I computed the gap between filled and empty levels and defect formation energy for 10 point defects in crystals that contain tantalum with PBE, using SIESTA, and collect the results in the following table.

| crystal | crystal structure | defect | gap between filled and empty levels (eV) | defect formation energy (eV) |
|---|---|---|---|---|
| TaAgO3 | R-3c | H interstitial, cell of 31 atoms | 0.0 | 0.817 |
| TaSbO5 | C2/m | Ta-on-Sb antisite, cell of 28 atoms | 1.8 | -7.136 |
| Li2TaNbO6 | R3 | Nb-on-Li antisite (site 1 of 2), cell of 40 atoms | 0.4 | 2.523 |
| Sr2TaAlO6 | Fm-3m | Sr vacancy, cell of 39 atoms | 0.0 | 8.674 |
| Ba2ScTaO6 | Pmm2 | H interstitial, cell of 31 atoms | 0.0 | 0.748 |
| YTaO4 | P2/c | H interstitial, cell of 25 atoms | 0.3 | 2.104 |
| NaLiTa2O6 | R3 | Ta vacancy (site 1 of 2), cell of 39 atoms | 0.4 | 17.448 |
| LuScTa2O8 | C2 | Ta vacancy (site 2 of 2), cell of 23 atoms | 0.0 | 16.365 |
| LiTaO3 | R3c | Ta vacancy, cell of 39 atoms | 0.0 | 17.668 |
| TaNbO5 | Cm | H interstitial, cell of 29 atoms | 0.0 | 0.155 |

Among these crystals, the defect formation energy of the Ta vacancy in LiTaO3 is highest, at 17.668 eV, while that of the Ta-on-Sb antisite in TaSbO5 is lowest, at -7.136 eV. Knowing the gap between filled and empty levels of a crystal in this table tells me little about its defect formation energy.

For these neutral defects, the energies assume that atoms are exchanged with the pure elements.